Below are the formation energy and bulk modulus of 9 crystals of space group R32. They were calculated with PET-OMat-S. The program was UPET.

| crystal | formation energy (eV/atom) | bulk modulus (GPa) |
|---|---|---|
| CoOs5 | 0.0476 | 345.6 |
| Nb3W5 | 0.1034 | 231.3 |
| Mn3Fe8Co | 0.0399 | 175.2 |
| Ti3Al2Mo3 | -0.2727 | 149.3 |
| Au5Sb | 0.0148 | 115.2 |
| Au5Bi | 0.0290 | 110.8 |
| Ag2Au3Bi | 0.0181 | 92.6 |
| Zr3Hf2Al | -0.1168 | 92.1 |
| K3Zn2HgSb3 | -0.3606 | 22.8 |

CoOs5 has the highest bulk modulus in the table, at 345.6 GPa. K3Zn2HgSb3 has the lowest, at 22.8 GPa. Where the formation energy is higher, the bulk modulus is usually higher too. Ag2Au3Bi and Ti3Al2Mo3 form an exception. Ag2Au3Bi has the higher formation energy of the two, with 0.0181 eV/atom against -0.2727 eV/atom. Its bulk modulus, however, is lower, with 92.6 GPa against 149.3 GPa.